For 9 crystals that contain aluminium, I calculated the maximum zone-centre phonon frequency without LO shift, volume per atom and formation energy with GAM in VASP, and the results are in the table below.

\begin{tabular}{lrrr}
\hline
crystal & max. phonon at Γ, no LO shift (cm⁻¹) & volume per atom (Å³) & formation energy (eV/atom) \\
\hline
Al2NiRh (Heusler) & 341 & 12.93 & -0.8114 \\
AlCuPd2 (I4/mmm) & 288 & 14.29 & -0.5810 \\
Al2NiAg (Heusler) & 285 & 14.33 & -0.1881 \\
AlCuPt2 (I4/mmm) & 309 & 14.22 & -0.6455 \\
Al2CoNi (Heusler) & 349 & 11.87 & -0.5554 \\
NbAl3Ni2 (P4/mmm) & 361 & 13.50 & -0.5647 \\
TaAl3Ni2 (P4/mmm) & 352 & 13.47 & -0.5304 \\
AlWO4 (C2/m) & 837 & 10.20 & -1.9080 \\
AlCuRu2 (Heusler) & 353 & 13.36 & -0.0953 \\
\hline
\end{tabular}

On the whole, the maximum zone-centre phonon frequency without LO shift falls as the volume per atom rises in this table. Compare NbAl3Ni2 with Al2NiRh. The volume per atom of NbAl3Ni2 is larger (13.50 Å³ against 12.93 Å³), and still its maximum zone-centre phonon frequency without LO shift of 361 cm⁻¹ is higher than that of Al2NiRh, which is 341 cm⁻¹.

Another case is AlCuRu2, which has a larger volume per atom than Al2CoNi (13.36 Å³ vs. 11.87 Å³) and still ends up with a higher maximum zone-centre phonon frequency without LO shift: 353 cm⁻¹, compared with 349 cm⁻¹ for Al2CoNi. In terms of maximum zone-centre phonon frequency without LO shift, the range runs from 285 cm⁻¹ for Al2NiAg up to 837 cm⁻¹ for AlWO4.